For 12 crystals of three elements, we calculated mean nearest-neighbour distance and density with LDA as implemented in CP2K 2026.2, and the results are collected below. The formula alone gives the mean atomic mass, so that column does not depend on the calculations.

| crystal | structure | mean atomic mass (u) | mean nearest-neighbour distance (Å) | density (g/cm³) |
|---|---|---|---|---|
| B3SbO6 | C2 | 25 | 1.432 | 3.9 |
| CaTiO3 | cubic perovskite | 27 | 2.062 | 4.1 |
| Si3SnO8 | Fmm2 | 28 | 1.621 | 2.4 |
| KScO2 | R-3m | 29 | 2.250 | 3.7 |
| GeSn3O8 | Cmmm | 46 | 1.949 | 7.0 |
| Zn4Se3S | P-43m | 66 | 2.357 | 5.2 |
| ZnNiAg | P-62m | 77 | 2.439 | 9.5 |
| SiGe5Sn4 | Imm2 | 87 | 2.525 | 5.6 |
| Ga3In2Sb5 | R3m | 105 | 2.667 | 5.8 |
| SnPbAs2 | R3m | 119 | 2.618 | 6.2 |
| Ga2Bi2Te3 | R-3m | 134 | 2.864 | 8.0 |
| CdPbI4 | R-3m | 138 | 3.071 | 6.3 |

The mean nearest-neighbour distance runs from 1.432 Å for B3SbO6 up to 3.071 Å for CdPbI4. If you compare crystals two at a time, the one with the higher mean atomic mass mostly also has the larger mean nearest-neighbour distance. The tendency does not hold for Si3SnO8 compared with CaTiO3. Although the mean atomic mass of Si3SnO8 is higher, at 28 u against 27 u, its mean nearest-neighbour distance of 1.621 Å is smaller than the 2.062 Å of CaTiO3.